# Computed mean nearest-neighbour distance, ionisation energy and minimum direct gap for a set of single layers that contain chlorine

The table lists the calculated mean nearest-neighbour distance, ionisation energy and minimum direct gap of 17 single layers that contain chlorine. All values were obtained with PBE in VASP 6.6.1.

```
crystal   mean nearest-neighbour distance (Å)  ionisation energy (eV)  minimum direct gap (eV)
Al2NCl                                  1.948                   5.355                    2.634
TlTeCl                                  2.666                   6.563                    1.128
GaTeCl                                  2.352                   6.647                    2.335
HfNCl                                   2.330                   6.719                    2.497
SnCl2                                   2.891                   6.780                    3.158
SnPbCl4                                 2.901                   6.836                    2.928
Zn2Br3Cl                                2.579                   7.074                    3.559
FeCl3                                   2.403                   7.220                    0.684
PbCl2                                   2.940                   7.356                    3.674
Mg2Br3Cl                                2.626                   7.387                    4.840
MgHgCl4                                 2.573                   7.638                    2.593
LiGaCl4                                 2.398                   7.845                    3.386
MgZnCl4                                 2.499                   7.947                    4.566
GaCl3                                   2.399                   7.986                    3.896
LiInCl4                                 2.538                   8.048                    3.505
ScCl3                                   2.507                   8.198                    3.932
YCl3                                    2.656                   8.379                    5.122
```

YCl3 shows the highest ionisation energy in the table, 8.379 eV. The lowest ionisation energy, 5.355 eV, belongs to Al2NCl. Across the table, the ionisation energy mostly increases with the minimum direct gap. The tendency does not hold for Al2NCl compared with FeCl3. Although the minimum direct gap of Al2NCl is larger, at 2.634 eV against 0.684 eV, its ionisation energy of 5.355 eV is lower than the 7.220 eV of FeCl3. The minimum direct gap of Al2NCl, 2.634 eV, is close to that of MgHgCl4, 2.593 eV. Their ionisation energies differ clearly: 5.355 eV against 7.638 eV.